**Results for crystals of three elements: density and volume per atom**

For 10 crystals of three elements, the density and volume per atom were calculated with PBE using the unnamed code. The results are collected in the following table. Mean atomic masses are also listed. They follow from the formula of each crystal rather than from the calculations.

```
crystal,density (g/cm³),mean atomic mass (u),volume per atom (Å³)
Hf3TiN3 (Pm-3m),11.6,89.3,12.79
Al4NiPt3 (P4/mmm),11.1,94.0,14.12
Mg3PbO (Pm-3m),5.6,59.2,17.44
MgCd3O (P4mm),4.9,75.5,25.59
CuMoH6 (F-43m),4.6,20.7,7.43
Al3InSb4 (P3m1),4.5,85.4,31.62
Y2WC6 (Fm-3m),4.4,48.2,18.36
RbNbP2 (P-3m1),4.3,60.1,23.24
NaMoH4 (P6/mmm),4.1,20.5,8.37
ZnBe2O3 (P-6m2),3.1,21.9,11.58
```

As a rule, though not without exceptions, a higher mean atomic mass is accompanied by a higher density. The trend does not hold for all pairs. The mean atomic mass of Al3InSb4 is higher than that of Mg3PbO (85.4 u against 59.2 u), but its density is lower (4.5 g/cm³ against 5.6 g/cm³). Since density is mean atomic mass over volume per atom, heavier atoms can be outweighed by a larger volume per atom. This is the case for Al3InSb4, whose volume per atom of 31.62 Å³ exceeds the 17.44 Å³ of Mg3PbO, making Al3InSb4 the less dense of the two. Among the entries, Hf3TiN3 has the highest density, at 11.6 g/cm³, and ZnBe2O3 has the lowest density, at 3.1 g/cm³.

The densities here are likely slightly low, since PBE usually gives volumes a little larger than measured.